**Calculated minimum direct gap, electron affinity and ionisation energy across films with (100) faces that contain selenium**

Here we have 8 films with (100) faces that contain selenium. Their minimum direct gap, electron affinity and ionisation energy were computed with LDA, using GPAW. For the structures, we relied on a prior relaxation with r2SCAN.

| crystal | crystal structure | film | minimum direct gap (eV) | electron affinity (eV) | ionisation energy (eV) |
|---|---|---|---|---|---|
| Pb2SeS(100) | P4/nmm | 8.5 Å | 1.13 | 3.749 | 4.8 |
| CuBiSeO(100) | P4/nmm | 3.9 Å | 0.46 | 3.771 | 4.1 |
| Zn3TeSeS(100) | Imm2 | 8.1 Å | 1.47 | 4.084 | 5.6 |
| Mg2SeS(100) | Pmmn | 9.4 Å | 0.86 | 4.326 | 5.2 |
| Li2InSbSe4(100) | I-4m2 | 5.6 Å | 0.79 | 4.328 | 5.1 |
| Cd2TeSe(100) | P4/nmm | 4.2 Å | 0.63 | 4.330 | 5.0 |
| GaTlSe2(100) | I4/mcm | 11.9 Å | 0.61 | 5.333 | 5.9 |
| CdSeO4(100) | Pmn2_1 | 13.1 Å | 2.31 | 6.135 | 8.2 |

The ionisation energy and the electron affinity move in the same direction for most of these crystals, with a higher ionisation energy generally meaning a larger electron affinity. The tendency does not hold for Zn3TeSeS(100) and Cd2TeSe(100). The ionisation energy is 5.6 eV for Zn3TeSeS(100) and 5.0 eV for Cd2TeSe(100), while the electron affinity is 4.084 eV and 4.330 eV respectively, so the electron affinity of Zn3TeSeS(100) is smaller.

Among the crystals that contain sulfur, 3 in number, the mean electron affinity is 4.053 eV. For the other crystals it is 4.779 eV. For the electron affinity, the extremes are CdSeO4(100) (6.135 eV) and Pb2SeS(100) (3.749 eV).